Below are the density of states near the Fermi level and work function of 9 films that contain nitrogen. We calculated them with RPBE, using SIESTA. Before these calculations, each crystal structure had been relaxed with PBE.

```
crystal          crystal structure    film  DOS within 0.2 eV of the Fermi level (states/eV per atom)  work function (eV)
Ta6CN5(010)                   Amm2  13.7 Å                                                       0.31                4.27
Ta2NbN3(10-10)               P-62m  17.7 Å                                                       0.30                3.92
TaNb5N6(10-10)               P-62m   8.9 Å                                                       0.56                3.48
Ti2Mo2CN(100)                I-4m2   6.4 Å                                                       0.83                3.36
Hf2CrN3(10-10)               P-3m1   8.2 Å                                                       0.35                3.24
HfTi2N3(001)                  Immm  13.9 Å                                                       0.38                2.86
TiN(001)                 rock salt  10.6 Å                                                       0.43                2.58
Zr2CN(010)                    C2/m   8.2 Å                                                       0.31                2.41
Hf3TiNb2N6(100)               C2/m   6.7 Å                                                       0.36                1.96
```

The density of states near the Fermi level ranges from 0.30 states/eV per atom for Ta2NbN3(10-10) to 0.83 states/eV per atom for Ti2Mo2CN(100). Do not look for a pattern between density of states near the Fermi level and work function here. The table shows none.